# Effective electron mass and minimum direct gap of crystals that contain indium

Below are the effective electron mass and minimum direct gap of 19 crystals that contain indium. They were calculated with LDA. The program was Quantum ESPRESSO 7.5. The structures used here were not relaxed with the same method. Their relaxation had been done with PBEsol.

| crystal | structure | electron mass (mₑ) | minimum direct gap (eV) |
|---|---|---|---|
| ScInN2 | I-42d | 0.47 | 2.34 |
| Ga4In3P7 | R3m | 0.08 | 0.61 |
| Y3Al2InN6 | P3m1 | 0.22 | 1.23 |
| Al2GaInO6 | R3 | 0.30 | 3.33 |
| InBN2 | I-42d | 0.35 | 1.95 |
| Sc3Al2InN6 | P3m1 | 0.35 | 1.68 |
| GaInO3 | P6_3/mmc | 0.19 | 1.74 |
| YAl4InN6 | Cm | 0.27 | 2.26 |
| YInN2 | P-4m2 | 0.22 | 1.45 |
| ScAl2InO6 | P-3m1 | 0.45 | 3.10 |
| YScInN3 | Imm2 | 0.39 | 1.43 |
| AlGaIn2O6 | P-6m2 | 0.23 | 2.12 |
| AlGa2In3N6 | P31m | 0.09 | 0.58 |
| Al2Ga3InN6 | P3m1 | 0.19 | 0.90 |
| AlIn3N4 | P-43m | 0.08 | 0.59 |
| YAlIn2N4 | P3m1 | 0.15 | 0.85 |
| GaInP2 | P-4m2 | 0.07 | 0.77 |
| ScGaInN3 | Imm2 | 0.21 | 1.43 |
| ScInN2 | R-3m | 0.69 | 2.56 |

Where the minimum direct gap is larger, the effective electron mass is usually larger too. Compare AlGaIn2O6 with YScInN3. The minimum direct gap is larger for AlGaIn2O6 (2.12 eV against 1.43 eV). The effective electron mass is smaller for AlGaIn2O6 (0.23 mₑ against 0.39 mₑ). This runs against the tendency.

Calculations of this kind do not show whether these crystals can be made. Some of them exist only on paper.